### Table of minimum optical phonon frequency and Poisson's ratio for crystals that contain copper

Listed here are 15 crystals that contain copper with their minimum optical phonon frequency and Poisson's ratio, calculated at the PBEsol level using the unnamed code.

```
crystal      structure  min. optical phonon at Γ (cm⁻¹)  Poisson's ratio
CaCu2SnSe3S         Cm                               36           0.4180
Ta2CuRh         I4/mmm                              117           0.3837
CuAg              Pmmn                               74           0.3827
Cu3N         ReO3 type                               92           0.3565
Zn2NiCu           Pmmm                              134           0.3469
TlCu2BSe4          I-4                               51           0.3308
ZnInCuSe3           Cm                               52           0.3288
LaCuAuGe2        I-4m2                               26           0.3253
Cu2GeSe2S       Cmc2_1                               50           0.3186
InCu2Sb          P-6m2                              112           0.3083
Al2CoCu         P4/mmm                              157           0.2952
AlCuIr2           P3m1                               90           0.2849
Zr3Al3NiCu2      P-62m                              132           0.2659
CaCuBi            Pnma                               42           0.2648
BaAl3Cu           I4mm                              105           0.2538
```

CaCu2SnSe3S has the highest Poisson's ratio in the table, at 0.4180, while BaAl3Cu has the lowest, at 0.2538. Across this set, the Poisson's ratio gives no reliable indication of the minimum optical phonon frequency. Although the Poisson's ratio is almost equal for Zr3Al3NiCu2 (0.2659) and CaCuBi (0.2648), the minimum optical phonon frequency is 132 cm⁻¹ for Zr3Al3NiCu2 and 42 cm⁻¹ for CaCuBi. The 4 crystals that contain aluminium have a mean Poisson's ratio of 0.2750, and the others one of 0.3422.